Computed surface energy and mean nearest-neighbour distance of films with (110) faces

Calculated with SevenNet-0 in SevenNet, the surface energy and mean nearest-neighbour distance of 11 films with (110) faces are collected in the table below.

| crystal | crystal structure | film | surface energy (J/m²) | mean nearest-neighbour distance (Å) |
|---|---|---|---|---|
| SnPb3Te3Se(110) | P4/mmm | 12.9 Å | 0.11 | 3.03 |
| LiCl(110) | rock salt | 7.2 Å | 0.29 | 2.39 |
| AlSb(110) | zinc blende | 6.5 Å | 0.42 | 2.67 |
| AlAs(110) | zinc blende | 12.2 Å | 0.59 | 2.45 |
| NiSi2(110) | fluorite | 7.7 Å | 0.86 | 2.32 |
| PaYO4(110) | I4_1/amd | 7.5 Å | 1.06 | 2.18 |
| TiRhAs(110) | half-Heusler | 6.2 Å | 1.13 | 2.47 |
| MnCoNiPd(110) | Pmm2 | 4.3 Å | 1.18 | 2.41 |
| WMoSi4(110) | Imma | 7.8 Å | 1.67 | 2.51 |
| AlGaCoRu(110) | P4mm | 4.2 Å | 1.84 | 2.47 |
| Fe(110) | fcc | 4.9 Å | 1.89 | 2.44 |

With 1.89 J/m², Fe(110) has the highest surface energy listed, while SnPb3Te3Se(110) has the lowest at 0.11 J/m². For this set of crystals, surface energy and mean nearest-neighbour distance vary without any clear connection.